### Point defects in crystals that contain niobium and their calculated substitution energy and density of states near the Fermi level

Below are calculated values of the substitution energy and density of states near the Fermi level for 15 point defects in crystals that contain niobium, obtained with PBEsol in Quantum ESPRESSO 7.5.

```json
[
  {"crystal": "TaNbCN", "crystal structure": "R3m", "defect": "Zr-doped, cell of 28 atoms", "substitution energy (eV)": -1.2, "DOS within 0.4 eV of the Fermi level (states/eV per atom)": 0.313},
  {"crystal": "Nb3Au", "crystal structure": "Pm-3n", "defect": "Pt-doped, cell of 32 atoms", "substitution energy (eV)": -1.2, "DOS within 0.4 eV of the Fermi level (states/eV per atom)": 1.137},
  {"crystal": "Ta3NbC3", "crystal structure": "R3m", "defect": "N-doped, cell of 28 atoms", "substitution energy (eV)": -1.1, "DOS within 0.4 eV of the Fermi level (states/eV per atom)": 0.314},
  {"crystal": "HfTaNb2N4", "crystal structure": "P3m1", "defect": "O-doped, cell of 32 atoms", "substitution energy (eV)": -0.8, "DOS within 0.4 eV of the Fermi level (states/eV per atom)": 0.248},
  {"crystal": "Nb2CS", "crystal structure": "P6_3/mmc", "defect": "N-doped, cell of 32 atoms", "substitution energy (eV)": -0.6, "DOS within 0.4 eV of the Fermi level (states/eV per atom)": 0.468},
  {"crystal": "NbMo2CN2", "crystal structure": "P-6m2", "defect": "O-doped, cell of 24 atoms", "substitution energy (eV)": -0.2, "DOS within 0.4 eV of the Fermi level (states/eV per atom)": 0.407},
  {"crystal": "Nb3In", "crystal structure": "Pm-3n", "defect": "Hg-doped, cell of 32 atoms", "substitution energy (eV)": 0.3, "DOS within 0.4 eV of the Fermi level (states/eV per atom)": 1.291},
  {"crystal": "Nb3Bi", "crystal structure": "Pm-3n", "defect": "Pb-doped, cell of 32 atoms", "substitution energy (eV)": 0.3, "DOS within 0.4 eV of the Fermi level (states/eV per atom)": 0.798},
  {"crystal": "NbN", "crystal structure": "WC type", "defect": "V-doped, cell of 36 atoms", "substitution energy (eV)": 0.3, "DOS within 0.4 eV of the Fermi level (states/eV per atom)": 0.138},
  {"crystal": "NbSi2", "crystal structure": "P6_422", "defect": "V-doped, cell of 27 atoms", "substitution energy (eV)": 0.5, "DOS within 0.4 eV of the Fermi level (states/eV per atom)": 0.341},
  {"crystal": "TiNbInC", "crystal structure": "P-6m2", "defect": "Ag-doped, cell of 32 atoms", "substitution energy (eV)": 0.9, "DOS within 0.4 eV of the Fermi level (states/eV per atom)": 0.428},
  {"crystal": "Nb4CoP", "crystal structure": "P4/mcc", "defect": "B-doped, cell of 24 atoms", "substitution energy (eV)": 1.2, "DOS within 0.4 eV of the Fermi level (states/eV per atom)": 0.889},
  {"crystal": "TaNbC2", "crystal structure": "P-6m2", "defect": "W-doped, cell of 32 atoms", "substitution energy (eV)": 1.2, "DOS within 0.4 eV of the Fermi level (states/eV per atom)": 0.399},
  {"crystal": "HfNb2CN2", "crystal structure": "P-3m1", "defect": "Na-doped, cell of 24 atoms", "substitution energy (eV)": 1.8, "DOS within 0.4 eV of the Fermi level (states/eV per atom)": 0.280},
  {"crystal": "Ba2ZrNbO6", "crystal structure": "P4/mmm", "defect": "Ag-doped, cell of 40 atoms", "substitution energy (eV)": 5.0, "DOS within 0.4 eV of the Fermi level (states/eV per atom)": 0.176}
]
```

We see no clear connection between the density of states near the Fermi level and the substitution energy among these crystals. The defects here carry no charge, and their energies assume exchange of atoms with the pure elements.